### Computed formation energy, density and volume per atom for crystals that contain aluminium

For 7 crystals that contain aluminium, the table gives the formation energy, density and volume per atom obtained from PBE+D3(BJ) calculations in VASP. Unlike the other columns, the mean atomic mass comes from the formula rather than from the calculations.

```
crystal           mean atomic mass (u)  formation energy (eV/atom)  density (g/cm³)  volume per atom (Å³)
YAl2BN4 (Amm2)                      26                       −0.31              3.2                13.643
AlB7PN7 (Imm2)                      14                       −0.30              2.3                10.242
AlInB6P4N4 (Pm)                     24                       −0.11              3.1                12.912
Al4Te2SeS (Pm)                      59                       −0.51              3.7                26.720
Al4Te2SeS (P3m1)                    59                       −0.48              3.7                26.550
Al3B5P4N4 (Cm)                      20                       −0.37              2.8                11.679
AlCuI3Br (Cm)                       92                       −0.73              5.2                29.224
```

Among these crystals, AlInB6P4N4 has the highest formation energy, at −0.11 eV/atom, while AlCuI3Br has the lowest, at −0.73 eV/atom. Taken over the whole table, a smaller volume per atom is mostly found together with a higher formation energy.

Compare YAl2BN4 and Al3B5P4N4. Although the formation energy of YAl2BN4 is higher (−0.31 eV/atom against −0.37 eV/atom), its volume per atom (13.643 Å³) is larger than the 11.679 Å³ of Al3B5P4N4. On average, the formation energy is −0.27 eV/atom for the 4 crystals that contain boron and −0.57 eV/atom for the rest.